## Crystals of space group P-43m, calculated band gaps

This table holds calculated band gaps for 14 crystals of space group P-43m. The method was PBEsol, and the program was Quantum ESPRESSO. The input structures had been relaxed with PBE first. Mean atomic mass is a property of the formula, not an output of the calculations.

| crystal | band gap (eV) | mean atomic mass (u) |
|---|---|---|
| In4As3P | 0.000 | 89.4 |
| Si7C | 0.000 | 26.1 |
| In4As3N | 0.000 | 87.3 |
| SiGe7 | 0.000 | 67.1 |
| In4SbAs3 | 0.000 | 100.7 |
| Mo3SiC4 | 0.000 | 45.5 |
| Si7Ge | 0.307 | 33.7 |
| Cd4Se3S | 0.445 | 89.8 |
| B4P3N | 0.480 | 18.8 |
| GaIn3P4 | 0.520 | 67.3 |
| ZnCd3S4 | 1.049 | 66.4 |
| SrLi3AlTe4 | 1.327 | 71.8 |
| Mg3CdSe4 | 1.795 | 62.7 |
| Na3CuI4 | 2.062 | 80.0 |

Among the 3 crystals that contain arsenic, the mean band gap is 0.000 eV. Among the others it is 0.726 eV. The band gap and the mean atomic mass show no clear relation in this table. Band gaps calculated with PBEsol are usually smaller than measured ones.